Computed longitudinal speed of sound, Fermi velocity, c-axis product of resistivity and mean free path and Drude plasma energy for crystals that contain copper

What follows are the calculated longitudinal speed of sound, Fermi velocity, c-axis product of resistivity and mean free path and Drude plasma energy of 12 crystals that contain copper. The method was PBEsol, and the program was the unnamed code.

| crystal | longitudinal speed of sound (km/s) | mean Fermi velocity (×10⁵ m/s) | c-axis product of resistivity and mean free path (×10⁻¹⁶ Ω m²) | Drude plasma energy (eV) |
|---|---|---|---|---|
| AlCuIrRu (P3m1) | 5.58 | 3.8 | 11.93 | 4.82 |
| InCuAu2 (P4/mmm) | 3.48 | 11.8 | 8.30 | 8.41 |
| InCuAg2 (P-6m2) | 3.74 | 10.5 | 10.07 | 7.31 |
| CuPtIrRu (P3m1) | 5.04 | 4.1 | 8.68 | 6.27 |
| NiCu2Pt (P4/mmm) | 4.84 | 2.6 | 9.00 | 6.03 |
| La2CuAu (P4/mmm) | 3.14 | 4.1 | 12.84 | 5.08 |
| AlCuAgIr (P3m1) | 4.81 | 6.7 | 11.56 | 6.19 |
| CuRuMo2 (P4mm) | 5.73 | 2.6 | 10.30 | 4.05 |
| TiAlCu (I4mm) | 6.42 | 3.0 | 10.74 | 3.80 |
| TiCuAgRu (P4mm) | 5.22 | 3.8 | 19.46 | 3.31 |
| NiCu2Pt (I4/mmm) | 4.75 | 3.2 | 9.37 | 5.90 |
| CuAg (WC type) | 4.38 | 11.0 | 8.25 | 8.56 |

Of all the crystals here, TiAlCu has the highest longitudinal speed of sound, at 6.42 km/s. La2CuAu has the lowest, at 3.14 km/s. Look down the table, and a pattern appears. A higher longitudinal speed of sound generally goes with a lower Fermi velocity.

Compare AlCuIrRu with NiCu2Pt (P4/mmm). The longitudinal speed of sound is 5.58 km/s for AlCuIrRu and 4.84 km/s for NiCu2Pt (P4/mmm). The Fermi velocity is 3.8 ×10⁵ m/s for AlCuIrRu and 2.6 ×10⁵ m/s for NiCu2Pt (P4/mmm). So AlCuIrRu has the higher longitudinal speed of sound but the higher Fermi velocity. CuPtIrRu and NiCu2Pt (I4/mmm) also go against the trend. CuPtIrRu has the higher longitudinal speed of sound, at 5.04 km/s against 4.75 km/s. Yet its Fermi velocity of 4.1 ×10⁵ m/s is higher than the 3.2 ×10⁵ m/s of NiCu2Pt (I4/mmm). The longitudinal speed of sound of NiCu2Pt (P4/mmm) is 4.84 km/s, and that of AlCuAgIr is 4.81 km/s. These are nearly the same. The Fermi velocity, 2.6 ×10⁵ m/s against 6.7 ×10⁵ m/s, is clearly not. Split the table in two. The 3 crystals that contain aluminium average 5.60 km/s in longitudinal speed of sound, and the remaining ones average 4.48 km/s.